Volume per atom, bulk modulus, Poisson's ratio and longitudinal speed of sound of crystals of space group Pmn2_1 that contain oxygen

Calculations with PET-OMat-S, run in UPET 0.3.1, provide the volume per atom, bulk modulus, Poisson's ratio and longitudinal speed of sound of the 10 crystals of space group Pmn2_1 that contain oxygen in the table below.

```
crystal    volume per atom (Å³)  bulk modulus (GPa)  Poisson's ratio  longitudinal speed of sound (km/s)
Li2AlGaO4                 10.64                94.2            0.263                               6.963
Li2MnAlO4                 10.76                81.0            0.277                               6.683
HfGeO4                    11.22               206.6            0.271                               6.761
ZrGeO4                    11.42               196.8            0.278                               7.772
TiTaO4                    11.48               182.8            0.301                               6.458
TiNbO4                    11.50               206.1            0.301                               8.213
V3O2F4                    12.12               118.8            0.325                               6.761
MoGeO5                    12.66               154.9            0.321                               7.164
HfVO4                     12.95               150.2            0.356                               5.839
TiWO5                     13.57               158.2            0.333                               6.602
```

When we move to crystals whose volume per atom is larger, the Poisson's ratio mostly becomes higher too. Compare HfGeO4 with Li2MnAlO4: the volume per atom is 11.22 Å³ for HfGeO4 and 10.76 Å³ for Li2MnAlO4, while the Poisson's ratio is 0.271 and 0.277. So the crystal with the larger volume per atom here has the lower Poisson's ratio. Of all entries, HfVO4 has the highest Poisson's ratio, at 0.356, and Li2AlGaO4 the lowest Poisson's ratio, at 0.263.